The following table holds mean nearest-neighbour distance and density of states near the Fermi level of 11 films that contain niobium, as computed with PBEsol in the unnamed code.

\begin{tabular}{lrrrr}
\hline
crystal & crystal structure & film & mean nearest-neighbour distance (Å) & DOS within 0.2 eV of the Fermi level (states/eV per atom) \\
\hline
Nb2N3(10-10) & P-3m1 & 7.8 Å & 1.7943 & 0.242 \\
NbWSi2C4(11-20) & P3m1 & 4.7 Å & 1.8904 & 0.263 \\
TaNbC2(11-20) & P-6m2 & 3.7 Å & 2.0838 & 0.302 \\
HfTaNbC3(010) & Imm2 & 11.2 Å & 2.1803 & 0.407 \\
Ti2Nb2SeO7(100) & – & 13 Å, Se at the surface & 1.9927 & 0.497 \\
TiNbSi4(010) & Amm2 & 5.3 Å & 2.4845 & 0.657 \\
Nb2N(10-10) & P-31m & 9.1 Å & 2.0929 & 0.708 \\
NbS(11-20) & NiAs type & 6.5 Å & 2.4120 & 0.770 \\
NbW(010) & Cmmm & 11.3 Å & 2.7320 & 0.786 \\
TaNbIr2(101) & – & 9 Å, Ta at the surface & 2.6843 & 0.860 \\
Nb2Al3Ni(10-10) & P6\_3/mmc & 4.4 Å & 2.4908 & 0.926 \\
\hline
\end{tabular}

The mean nearest-neighbour distance and the density of states near the Fermi level tend to rise together here: a larger mean nearest-neighbour distance usually comes with a higher density of states near the Fermi level. Not every pair follows the pattern. For NbW(010) and Nb2Al3Ni(10-10), the mean nearest-neighbour distances are 2.7320 Å and 2.4908 Å, so NbW(010) has the larger mean nearest-neighbour distance, yet the densities of states near the Fermi level are 0.786 states/eV per atom and 0.926 states/eV per atom, and the density of states near the Fermi level of NbW(010) is the lower one.

Among these crystals, Nb2Al3Ni(10-10) shows the highest density of states near the Fermi level (0.926 states/eV per atom), while Nb2N3(10-10) shows the lowest (0.242 states/eV per atom). We split the table: 3 crystals contain carbon and average 0.324 states/eV per atom for the density of states near the Fermi level, the remaining ones 0.681 states/eV per atom.